# Bulk modulus and volume per atom of crystals of two elements

What follows are the calculated bulk modulus and volume per atom of 12 crystals of two elements. The method was MACE-MPA-0, and the program was MACE.

| crystal | structure | bulk modulus (GPa) | volume per atom (Å³) |
|---|---|---|---|
| Hg3P2 | Ia-3 | 34.7 | 25.43 |
| Si3Sn | Fmm2 | 58.8 | 25.21 |
| YZr3 | Cu3Au type | 74.0 | 25.05 |
| AuSn3 | Cu3Au type | 65.0 | 25.02 |
| Li2Te | antifluorite | 25.4 | 23.05 |
| ThN | rock salt | 170.1 | 17.44 |
| NiAg9 | P-6m2 | 84.9 | 17.38 |
| AuO2 | Fd-3m | 98.9 | 16.27 |
| Pt2Si | antifluorite | 191.7 | 15.61 |
| NiPt | P4/mmm | 223.3 | 13.39 |
| TaCu5 | R-3c | 156.5 | 13.09 |
| Ge3N4 | P31c | 161.0 | 12.83 |

Hg3P2 has the largest volume per atom in the table. The smallest belongs to Ge3N4. As a rule, the bulk modulus is lower where the volume per atom is larger. Compare Si3Sn with Li2Te. The volume per atom is 25.21 Å³ for Si3Sn and 23.05 Å³ for Li2Te. The bulk modulus is 58.8 GPa for Si3Sn and 25.4 GPa for Li2Te. So Si3Sn has the larger volume per atom but the higher bulk modulus. The volume per atom of ThN is 17.44 Å³, and that of NiAg9 is 17.38 Å³. These are nearly the same. The bulk modulus, 170.1 GPa against 84.9 GPa, is clearly not.